Table of densities of states near the Fermi level for crystals of three elements

Below are the densities of states near the Fermi level of 8 crystals of three elements. These were computed, not measured. We used PBE as run in CP2K. We did not relax the structures here. That had been done earlier with PBE+D3(BJ). The mean atomic mass in the table followed directly from each formula.

```
crystal,DOS within 0.2 eV of the Fermi level (states/eV per atom),mean atomic mass (u)
VWSe4 (P-6m2),0.227,91.78
NbSnSe4 (P-3m1),0.378,87.92
TaWSe4 (P-6m2),0.417,113.45
NbWSe4 (P-6m2),0.456,98.77
NiPtTe2 (R3m),0.522,127.24
WPI (P-6m2),0.524,113.90
NbBiTe4 (P-6m2),0.847,135.38
OsI2Cl2 (Cmmm),0.856,102.99
```

We saw a tendency in the table. Where the density of states near the Fermi level was higher, the mean atomic mass was mostly higher too. OsI2Cl2 went against this. Its density of states near the Fermi level was higher than that of NiPtTe2 (0.856 states/eV per atom against 0.522 states/eV per atom). Yet its mean atomic mass was lower: 102.99 u against 127.24 u. Down one group, the density of states near the Fermi level showed no steady trend: VWSe4 0.227 states/eV per atom, NbWSe4 0.456 states/eV per atom, TaWSe4 0.417 states/eV per atom. The 4 crystals that contain selenium had a mean density of states near the Fermi level of 0.369 states/eV per atom. The others averaged 0.687 states/eV per atom.